### Computed distance to the site's neighbours, maximum gap near the Fermi level and change in volume per atom of point defects in crystals that contain indium

The following table collects the calculated distance to the site's neighbours, maximum gap near the Fermi level and change in volume per atom of 7 point defects in crystals that contain indium. The calculations were carried out in VASP 6.6.1 at the r2SCAN level.

| crystal | crystal structure | defect | mean distance to neighbours (Å) | max. gap near the Fermi level (eV) | change in volume (%) |
|---|---|---|---|---|---|
| Y2Sc2InN5 | R-3m | 6.67% Se | 2.5805 | 1.0 | 4.4 |
| GaIn3P4 | Amm2 | 12.5% Se | 2.6622 | 0.6 | 3.2 |
| AlInAs2 | R3m | 7.14% Sn | 2.6883 | 0.7 | 1.7 |
| InAlN2 | P3m1 | Mg-doped, cell of 36 atoms | 2.1209 | 1.5 | 1.0 |
| GaInCuAgTe4 | I-4 | 20% Hg | 2.8135 | 0.5 | 0.7 |
| Sc2AlInN4 | Cm | 25% Hf | 2.2324 | 1.6 | 0.4 |
| InTe | I4/mcm | 25% Al | 2.6538 | 0.3 | -2.8 |

A larger distance to the site's neighbours goes, as a rule, with a smaller maximum gap near the Fermi level. The tendency does not hold for AlInAs2 with 7.14% Sn and InTe with 25% Al. With a distance to the site's neighbours of 2.6883 Å, AlInAs2 with 7.14% Sn exceeds InTe with 25% Al (2.6538 Å), but the maximum gap near the Fermi level of AlInAs2 with 7.14% Sn, 0.7 eV, is larger than that of InTe with 25% Al, 0.3 eV. A mean maximum gap near the Fermi level of 1.4 eV is found for the 3 crystals that contain nitrogen, and one of 0.5 eV for the rest. With respect to the maximum gap near the Fermi level, the extremes are Sc2AlInN4 with 25% Hf at 1.6 eV and InTe with 25% Al at 0.3 eV.